Computed values of shear modulus and transverse speed of sound for crystals that contain oxygen

The following table contains shear modulus and transverse speed of sound for 13 crystals that contain oxygen. The values were calculated with SIESTA 5.4.2 at the PBE+U level.

| crystal | shear modulus (GPa) | transverse speed of sound (km/s) |
|---|---|---|
| TiSiO4 (F-43m) | 24 | 3.653 |
| Sr2HfTiO6 (Fm-3m) | 103 | 4.069 |
| SrCaHf2O6 (Imm2) | 76 | 3.269 |
| SrTiO3 (cubic perovskite) | 112 | 4.774 |
| PbTiO3 (cubic perovskite) | 96 | 3.478 |
| Cu2O (Pn-3m) | 3 | 0.695 |
| MgTiO3 (cubic perovskite) | 88 | 5.048 |
| NiO (R-3m) | 100 | 3.909 |
| CuPb2BrO2 (R-3m) | 10 | 1.206 |
| SrHfO3 (cubic perovskite) | 101 | 3.714 |
| MnCO3 (R-3c) | 44 | 3.507 |
| BaSrZrTiO6 (F-43m) | 98 | 4.221 |
| CdCO3 (R-3c) | 34 | 2.672 |

The highest shear modulus in the table is found for SrTiO3 (112 GPa), the lowest for Cu2O (3 GPa). The shear modulus is mostly higher where the transverse speed of sound is higher.

This tendency is not followed by MgTiO3 and SrHfO3. Although MgTiO3 has the higher transverse speed of sound (5.048 km/s against 3.714 km/s), its shear modulus is lower (88 GPa against 101 GPa). The mean shear modulus amounts to 98 GPa among the 5 crystals that contain strontium and to 50 GPa among the rest. Although TiSiO4 and SrHfO3 have almost equal transverse speeds of sound, 3.653 km/s and 3.714 km/s, their shear moduli are clearly different, at 24 GPa and 101 GPa.